### Point defects in crystals that contain carbon and their calculated outward shift of the neighbours and maximum gap near the Fermi level

This table contains the outward shift of the neighbours and maximum gap near the Fermi level of 10 point defects in crystals that contain carbon. All values were obtained from calculations with PBEsol in VASP 6.6.1.

| crystal | crystal structure | defect | mean outward shift of neighbours (Å) | max. gap near the Fermi level (eV) |
|---|---|---|---|---|
| TiSi2C3 | P3m1 | Si vacancy (site 1 of 4), cell of 47 atoms | 0.25 | 0.6 |
| SiC3 | P-4m2 | Si-on-C antisite (next to 2 C and 2 Si), +1% biaxial strain in the (001) plane, cell of 32 atoms | 0.22 | 0.4 |
| TiSiC2 | P3m1 | C vacancy (site 3 of 6), cell of 35 atoms | 0.18 | 0.8 |
| Si4SnC5 | I-4 | Sn-on-Si antisite, cell of 30 atoms | 0.20 | 1.5 |
| MgH4C4O4 | C2 | O vacancy (site 2 of 2), cell of 25 atoms | −0.44 | 2.5 |
| Si2C3 | I-4m2 | C vacancy (site 4 of 4), cell of 49 atoms | −0.09 | 0.7 |
| HfSiC2 | P3m1 | Si-on-Hf antisite (site 2 of 3), cell of 36 atoms | −0.20 | 0.9 |
| SiC | P3m1 | Si vacancy (site 3 of 5), cell of 39 atoms | 0.26 | 0.4 |
| Si5SnC6 | P3m1 | Si vacancy (site 1 of 5), cell of 47 atoms | 0.24 | 0.6 |
| GeC | R3m | C vacancy (site 5 of 5), cell of 29 atoms | −0.07 | 0.5 |

As a general tendency, rather than a rule, the crystals with a larger maximum gap near the Fermi level are those with a smaller outward shift of the neighbours. The Sn-on-Si antisite in Si4SnC5 departs from this tendency: its maximum gap near the Fermi level is larger than that of the C vacancy in Si2C3 (1.5 eV against 0.7 eV), yet its outward shift of the neighbours is larger (0.20 Å against −0.09 Å).